**Table of density and mean nearest-neighbour distance for crystals of space group P4/mmm**

Below are the density and mean nearest-neighbour distance of 19 crystals of space group P4/mmm. These were computed, not measured. We used PBE as run in Quantum ESPRESSO 7.5. No calculation was needed for the mean atomic mass. The formula fixed it.

```
crystal    density (g/cm³)  mean nearest-neighbour distance (Å)  mean atomic mass (u)
KNaCl2                1.95                               3.0470                 33.25
TiOF2                 2.95                               1.9085                 25.47
Li2ICl                3.22                               2.7967                 44.06
BaMgS2                3.45                               2.9963                 56.44
CsKF2                 3.52                               2.9065                 52.50
CaLa                  3.78                               3.7115                 89.49
Sn2SeS                5.48                               2.9746                 87.11
NaZr2BiO6             5.97                               2.2297                 51.04
Sr2RuSnO6             6.18                               2.1700                 49.10
LuScAl2O6             6.29                               1.9781                 36.99
Zr2SN                 6.31                               2.4670                 57.13
CaAg2IN               6.34                               2.5077                 79.34
Sr2HfSnO6             6.70                               2.2263                 56.84
Ba2TiPbO6             7.11                               2.2066                 62.57
ScVPb2O6              7.82                               2.1004                 60.63
SiGePb4               8.39                               3.0848                154.92
PbSb                  8.49                               3.1572                164.48
VGaPb2O6              8.68                               2.0674                 63.11
RhRu                 12.16                               2.6892                101.99
```

The density ranged from 1.95 g/cm³ for KNaCl2 to 12.16 g/cm³ for RhRu. Mean atomic mass and density tended to rise together. A higher mean atomic mass usually came with a higher density.

The tendency failed for CaLa and Sr2HfSnO6. CaLa had a higher mean atomic mass (89.49 u against 56.84 u). But its density of 3.78 g/cm³ was lower than the 6.70 g/cm³ of Sr2HfSnO6. The volume per atom of CaLa was 39.363 Å³. For Sr2HfSnO6 it was 14.082 Å³. That difference explained the result. CaLa had the heavier atoms but was still the less dense of the two, because density is mass per atom over volume per atom. The mean density was 8.10 g/cm³ for the 5 crystals that contain lead. It was 5.31 g/cm³ for all other crystals.